## Data on germanium vacancies: outward shift of the neighbours and maximum shift of a host atom

Listed here are 14 germanium vacancies with their outward shift of the neighbours and maximum shift of a host atom, all calculated with LDA using GPAW.

```
crystal   crystal structure                                                                              defect  mean outward shift of neighbours (Å)  max. shift of a host atom (Å)
SiGe10Sn                 Pm                                         Ge vacancy (site 7 of 10), cell of 23 atoms                                -0.509                           1.69
Si3Ge2C                P3m1                                          Ge vacancy (site 1 of 2), cell of 23 atoms                                -0.473                           0.50
Si4Ge3Sn               Pmm2                                Ge vacancy (next to 2 Ge and 2 Sn), cell of 31 atoms                                -0.469                           0.59
SiGe9                   R3m                                          Ge vacancy (site 2 of 9), cell of 29 atoms                                -0.460                           0.48
GeSn                   P3m1                                          Ge vacancy (site 3 of 4), cell of 31 atoms                                -0.401                           0.75
Si2Ge                  P3m1                                          Ge vacancy (site 3 of 4), cell of 47 atoms                                -0.350                           0.59
Si2GeC                   Cm                                          Ge vacancy (site 3 of 3), cell of 35 atoms                                -0.342                           0.54
Si5Ge                  C2/m                                                        Ge vacancy, cell of 35 atoms                                -0.276                           0.31
Si7Ge                   R3m                                                        Ge vacancy, cell of 31 atoms                                -0.197                           0.28
SiGe3                  R-3m  Ge vacancy (site 2 of 3), +1% biaxial strain in the (0001) plane, cell of 31 atoms                                -0.169                           0.38
Si3Ge3N8                 R3                                                        Ge vacancy, cell of 27 atoms                                -0.016                           0.14
Nb3Ge                 Pm-3n                                                        Ge vacancy, cell of 31 atoms                                 0.013                           0.02
Ge3C                   P3m1                                          Ge vacancy (next to 1 C), cell of 35 atoms                                 0.036                           0.53
Ge2TeS                   Cm                                          Ge vacancy (site 1 of 2), cell of 35 atoms                                 0.098                           0.35
```

The values of outward shift of the neighbours span the interval between the Ge vacancy in SiGe10Sn, with -0.509 Å, and the Ge vacancy in Ge2TeS, with 0.098 Å. On the whole, a larger maximum shift of a host atom goes with a smaller outward shift of the neighbours. One departure from the tendency involves the Ge vacancy in Ge3C and the Ge vacancy in Si5Ge. Although the Ge vacancy in Ge3C has the larger maximum shift of a host atom of the two, at 0.53 Å against 0.31 Å, its outward shift of the neighbours of 0.036 Å is larger than the -0.276 Å of the Ge vacancy in Si5Ge. Compare the Ge vacancy in Si2GeC and the Ge vacancy in Ge3C: the maximum shift of a host atom differs little (0.54 Å against 0.53 Å), while the outward shift of the neighbours differs markedly (-0.342 Å against 0.036 Å).